We calculated the substitution energy and density of states near the Fermi level of 9 bromine-doped crystals with PBEsol, using GPAW, and collect the values below.

| crystal | crystal structure | defect | substitution energy (eV) | DOS within 0.4 eV of the Fermi level (states/eV per atom) |
|---|---|---|---|---|
| TaTeF2 | P4/mmm | Br-doped, cell of 32 atoms | -0.8 | 0.555 |
| Ta4SeS | P4mm | Br-doped, cell of 24 atoms | 1.6 | 0.530 |
| Cu3Se2 | Cmm2 | Br-doped, cell of 30 atoms | 0.1 | 0.439 |
| PtTe2 | CdI2 type | Br-doped, cell of 27 atoms | 0.3 | 0.396 |
| GeSb2Te2Se2 | R-3m | Br-doped, cell of 28 atoms | -0.4 | 0.377 |
| Mg3Cu2As2Te | P4/mmm | Br-doped, cell of 32 atoms | -0.6 | 0.292 |
| SnTe2 | Pa-3 | Br-doped, cell of 24 atoms | -1.2 | 0.292 |
| Al2Bi2Te3 | R-3m | Br-doped, cell of 28 atoms | -0.7 | 0.262 |
| OsSe2 | Pa-3 | Br-doped, cell of 24 atoms | 1.1 | 0.105 |

Sorting the crystals by density of states near the Fermi level gives no recognizable pattern in the substitution energy. Br-doped Ta4SeS reaches the highest substitution energy in the table (1.6 eV), while Br-doped SnTe2 has the lowest (-1.2 eV). Defect energies are given for neutral defects, with atoms exchanged with the pure elements.